The table below lists the density of states near the Fermi level, maximum atomic spin moment and degree of spin polarisation near the Fermi level of 10 crystals that contain chromium, calculated with LDA in SIESTA 5.4.2. Geometries were taken from a previous relaxation with rev-vdW-DF2. No calculation is needed for the mean atomic mass, which is fixed by the formula of each crystal.

```
crystal           DOS within 0.2 eV of the Fermi level (states/eV per atom)  max. spin moment of an atom (μB)  mean atomic mass (u)  degree of spin polarisation (%)
Cr2SiPbO6 (P4mm)                                                        0.4                             2.111                 43.53                            98.32
CrPtTe4 (P2/m)                                                          0.4                             2.839                126.25                            18.71
TaCrTe4 (P2/m)                                                          0.4                             2.675                123.89                             1.02
CrPtS4 (P2/m)                                                           0.4                             2.410                 62.55                            42.68
CrPtSe4 (P2/m)                                                          0.4                             2.654                 93.83                            32.36
CrSbS3 (P3m1)                                                           0.4                             2.880                 53.99                            86.70
CrAsSe4 (P2/m)                                                          0.5                             2.205                 73.80                            17.22
CrSeS (P3m1)                                                            0.6                             2.273                 54.34                            76.65
CrS2 (CdI2 type)                                                        0.7                             2.167                 38.71                            83.89
CrRuBr3Cl3 (R3)                                                         0.8                             2.776                 62.39                            89.46
```

A higher mean atomic mass mostly goes together with a lower degree of spin polarisation near the Fermi level in this table. A counterexample is given by CrRuBr3Cl3 and CrS2. Although CrRuBr3Cl3 has the higher mean atomic mass (62.39 u against 38.71 u), a higher degree of spin polarisation near the Fermi level is obtained for it (89.46 % against 83.89 %).